A table of volume per atom and maximum atomic spin moment for crystals of space group C2/m

This table summarizes volume per atom and maximum atomic spin moment of 12 crystals of space group C2/m, as computed at the PBE level with VASP.

```
crystal       volume per atom (Å³)  max. spin moment of an atom (μB)
Mg4Zn9Cr                      17.2                               2.4
Y6Ga15In2Co5                  17.9                               0.3
V6Ni11B4C                     10.3                               0.1
BaFeCu9As4                    15.8                               2.5
NiAuP3                        16.4                               0.0
Ni3Pd2                        12.8                               0.8
Y2CoSi2                       18.9                               0.0
La11Co4Ge6                    26.4                               1.0
Ti4CrC5                        9.8                               1.1
La8Co2Rh3C12                  16.8                               0.0
Hf4CoCu                       18.3                               0.8
Mn4AlGaC4                     10.5                               2.3
```

In this set, volume per atom and maximum atomic spin moment appear unrelated. The 5 crystals that contain cobalt have a mean maximum atomic spin moment of 0.4 μB, the others 1.3 μB. V6Ni11B4C and Mn4AlGaC4 have nearly equal volumes per atom (10.3 Å³ and 10.5 Å³) but clearly different maximum atomic spin moments (0.1 μB and 2.3 μB).